Using r2SCAN as implemented in VASP, we obtain the volume per atom and formation energy of 9 crystals of space group Pm-3m, shown in the table.

```
crystal   volume per atom (Å³)  formation energy (eV/atom)
ScAg3C                  16.401                       0.608
Pb4TeSe3                30.969                      −0.606
YP6                     25.514                       0.968
NiPd3Si8                15.270                      −0.186
Nb3MoN4                 10.805                      −0.785
TiV3N4                   8.871                      −1.379
V4CN3                    8.717                      −1.033
Ge3PbTe4                28.977                      −0.065
Al3RhN                  12.018                      −0.587
```

Of all crystals listed, Pb4TeSe3 shows the largest volume per atom, at 30.969 Å³, while V4CN3 shows the smallest, at 8.717 Å³. In most cases, the crystal with the higher formation energy also has the larger volume per atom.

Compared with Pb4TeSe3, ScAg3C has a higher formation energy (0.608 eV/atom against −0.606 eV/atom) but a smaller volume per atom (16.401 Å³ against 30.969 Å³), contrary to the trend. For the 4 crystals that contain nitrogen, we find a mean volume per atom of 10.103 Å³. The remaining crystals average 23.426 Å³.